Crystals with the rock-salt structure: lattice parameter a and density

The table holds calculated lattice parameter a and density of 14 crystals with the rock-salt structure. Method: SevenNet-l3i5. Program: SevenNet. The mean atomic mass is not a calculated result. It follows from the formula.

```json
[
  {"crystal": "TaAs", "a (Å)": 5.241, "mean atomic mass (u)": 128, "density (g/cm³)": 11.8},
  {"crystal": "InBi", "a (Å)": 6.309, "mean atomic mass (u)": 162, "density (g/cm³)": 8.6},
  {"crystal": "HoP", "a (Å)": 5.640, "mean atomic mass (u)": 98, "density (g/cm³)": 7.3},
  {"crystal": "GdS", "a (Å)": 5.605, "mean atomic mass (u)": 95, "density (g/cm³)": 7.1},
  {"crystal": "NdSb", "a (Å)": 4.527, "mean atomic mass (u)": 133, "density (g/cm³)": 6.7},
  {"crystal": "AgF", "a (Å)": 5.025, "mean atomic mass (u)": 63, "density (g/cm³)": 6.6},
  {"crystal": "ScSe", "a (Å)": 5.480, "mean atomic mass (u)": 62, "density (g/cm³)": 5.0},
  {"crystal": "LiI", "a (Å)": 6.021, "mean atomic mass (u)": 67, "density (g/cm³)": 4.1},
  {"crystal": "CaSe", "a (Å)": 5.967, "mean atomic mass (u)": 60, "density (g/cm³)": 3.7},
  {"crystal": "RbF", "a (Å)": 5.745, "mean atomic mass (u)": 52, "density (g/cm³)": 3.7},
  {"crystal": "ScS", "a (Å)": 5.223, "mean atomic mass (u)": 39, "density (g/cm³)": 3.6},
  {"crystal": "RbI", "a (Å)": 7.495, "mean atomic mass (u)": 106, "density (g/cm³)": 3.4},
  {"crystal": "CaO", "a (Å)": 4.842, "mean atomic mass (u)": 28, "density (g/cm³)": 3.3},
  {"crystal": "CaS", "a (Å)": 5.717, "mean atomic mass (u)": 36, "density (g/cm³)": 2.6}
]
```

The lattice parameter a is largest for RbI (7.495 Å) and smallest for NdSb (4.527 Å). The lattice parameter a and the mean atomic mass show no clear relation in this table. The series CaO 4.842 Å, CaS 5.717 Å, CaSe 5.967 Å replaces one element by the next one down its group. The lattice parameter a increases at each step.